For 15 crystals that contain indium I have put together the formation energy and mean nearest-neighbour distance below. None of these numbers are measured. They come from PBEsol calculations run in VASP. Unlike the other columns, the mean atomic mass is simply worked out from the formula and is not a computed result.

| crystal | structure | formation energy (eV/atom) | mean atomic mass (u) | mean nearest-neighbour distance (Å) |
|---|---|---|---|---|
| Mg2Zn4GaIn3O12 | Pm | −1.7243 | 41.7 | 1.99 |
| LiIn3O2 | R-3m | −0.7080 | 63.9 | 2.00 |
| MgInHC | P4/mmm | 0.5155 | 38.0 | 2.20 |
| Ga2In3As4P | R3m | −0.2222 | 81.5 | 2.51 |
| In3Co | P6_3/mmc | 0.2836 | 100.8 | 2.57 |
| Ga3In3Sb5P | P31m | −0.1014 | 99.5 | 2.58 |
| In4SbAs3 | Pc | −0.1517 | 100.7 | 2.66 |
| In7Sb2As5 | R3m | −0.1388 | 101.6 | 2.67 |
| GaIn2Sb3 | Pm | −0.0755 | 110.8 | 2.73 |
| In2SbF | P4/nmm | −0.7806 | 92.6 | 2.73 |
| In4Au | Ccce | −0.1218 | 131.2 | 2.83 |
| GaInAg7Au | Pm | −0.0109 | 113.7 | 2.84 |
| Li6In5Cd | P3m1 | −0.3236 | 60.7 | 2.86 |
| La2InRh2 | P4/mbm | −0.6867 | 119.7 | 2.88 |
| In2CuSn | Heusler | 0.2426 | 103.0 | 3.06 |

The mean atomic mass and the mean nearest-neighbour distance mostly move together in this table, with a higher mean atomic mass usually meaning a larger mean nearest-neighbour distance. The tendency does not hold for In3Co and Li6In5Cd. Although In3Co has a higher mean atomic mass (100.8 u against 60.7 u), its mean nearest-neighbour distance (2.57 Å) is smaller than that of Li6In5Cd (2.86 Å).